## Calculated net spin moment per atom, mean nearest-neighbour distance, formation energy and density for crystals of space group P4/mmm

This table collects calculated net spin moment per atom, mean nearest-neighbour distance, formation energy and density for 13 crystals of space group P4/mmm. The method throughout is LDA, and the program is the unnamed code.

```
crystal     net moment per atom (μB)  mean nearest-neighbour distance (Å)  formation energy (eV/atom)  density (g/cm³)
Sr3MgFe2O6                     0.449                               2.0723                      -2.418              5.5
Sr3ZnFe2O6                     0.441                               2.0711                      -2.239              6.0
Sr3Fe2CuO6                     0.436                               2.0512                      -2.180              6.0
Sr3Fe2CoO6                     0.557                               2.0376                      -2.219              6.0
Mn6ZnGeC2                      0.724                               2.0070                      -0.077              7.9
Mn2CrGaN                       0.406                               2.0046                      -0.464              8.0
Fe7CuC2                        1.306                               1.9850                       0.150              8.0
Ni7CuC2                        0.152                               1.9729                       0.238              8.4
MnFe5Co4                       1.970                               2.3832                       0.050              9.0
FeCo2Ni                        1.466                               2.4304                      -0.011              9.5
In2CoCu                        0.131                               2.6658                       0.088              9.8
CoIr3C                         0.343                               2.1066                       0.512             17.9
CoNiPt4                        0.612                               2.5711                      -0.063             18.7
```

No clear connection between the net spin moment per atom and the formation energy can be seen in these data.

Calculated volumes at the LDA level are usually slightly below measured values, and the densities therefore slightly above.